For 8 crystals that contain silver, effective electron mass, mean nearest-neighbour distance and density were calculated with PBEsol using VASP. The results are given below.

```
crystal               electron mass (mₑ)  mean nearest-neighbour distance (Å)  density (g/cm³)
Li2NbAgS4 (P-42m)                    1.1                                2.367             2.68
K2AgI3 (P-3m1)                       0.3                                3.258             4.31
ScInAg2S4 (P222_1)                   0.3                                2.462             4.45
RbIn2AgBr8 (P-1)                     0.4                                2.705             4.77
NaAgBrF (R3m)                        0.3                                2.524             5.05
RbAg3IBrCl2 (P4/mmm)                 0.2                                2.886             5.30
Cs2AgAuO2 (Amm2)                     1.0                                2.334             5.68
Ba2Ag2O3 (C2/m)                      0.7                                2.139             5.80
```

Mean nearest-neighbour distance ranges from 2.139 Å for Ba2Ag2O3 to 3.258 Å for K2AgI3. On the whole, mean nearest-neighbour distance decreases as effective electron mass increases. Entries with a larger effective electron mass mostly show a smaller mean nearest-neighbour distance. The tendency does not hold for Li2NbAgS4 compared with Ba2Ag2O3. Although the effective electron mass of Li2NbAgS4 is larger (1.1 mₑ against 0.7 mₑ), its mean nearest-neighbour distance, 2.367 Å, is larger than the 2.139 Å of Ba2Ag2O3.